Crystals of space group P-4m2 that contain sulfur: lattice parameter a, minimum optical phonon frequency, elastic constant C12 and maximum zone-centre phonon frequency without LO shift

For 10 crystals of space group P-4m2 that contain sulfur, the lattice parameter a, minimum optical phonon frequency, elastic constant C12 and maximum zone-centre phonon frequency without LO shift were calculated at the PET-MAD-S 1.6 level using UPET. The results are collected in the following table.

\begin{tabular}{lrrrr}
\hline
crystal & a (Å) & min. optical phonon at Γ (cm⁻¹) & C12 (GPa) & max. phonon at Γ, no LO shift (cm⁻¹) \\
\hline
Mg4Te3S & 4.4268 & 45.31 & 21.70 & 329 \\
MgHgS2 & 4.1269 & 54.58 & 36.80 & 348 \\
Cd6Te5S & 4.5558 & 25.55 & 23.82 & 233 \\
ZrSnS4 & 4.3477 & 68.49 & 132.94 & 382 \\
BeHgS2 & 3.7170 & 64.39 & 34.33 & 545 \\
Zn6Te5S & 4.2374 & 39.61 & 21.27 & 271 \\
Hg6Te5S & 4.5736 & 17.85 & 22.67 & 203 \\
HfSnS4 & 4.3197 & 51.94 & 151.87 & 394 \\
Hg4Te3S & 4.5427 & 16.80 & 23.64 & 203 \\
CdZnS2 & 3.9549 & 68.94 & 36.03 & 314 \\
\hline
\end{tabular}

In general, the higher the minimum optical phonon frequency, the smaller the lattice parameter a, although the trend is not strict. An exception: ZrSnS4 has a higher minimum optical phonon frequency than MgHgS2 (68.49 cm⁻¹ and 54.58 cm⁻¹), but the lattice parameter a of ZrSnS4, 4.3477 Å, is larger than that of MgHgS2, 4.1269 Å.

For the 5 entries that contain tellurium, the minimum optical phonon frequency averages 29.02 cm⁻¹. For all other entries it averages 61.67 cm⁻¹. The minimum optical phonon frequency is highest for CdZnS2 and lowest for Hg4Te3S, at 68.94 cm⁻¹ and 16.80 cm⁻¹ respectively. The series Zn6Te5S 39.61 cm⁻¹, Cd6Te5S 25.55 cm⁻¹, Hg6Te5S 17.85 cm⁻¹ varies only one element down a group of the periodic table. The minimum optical phonon frequency falls at every step.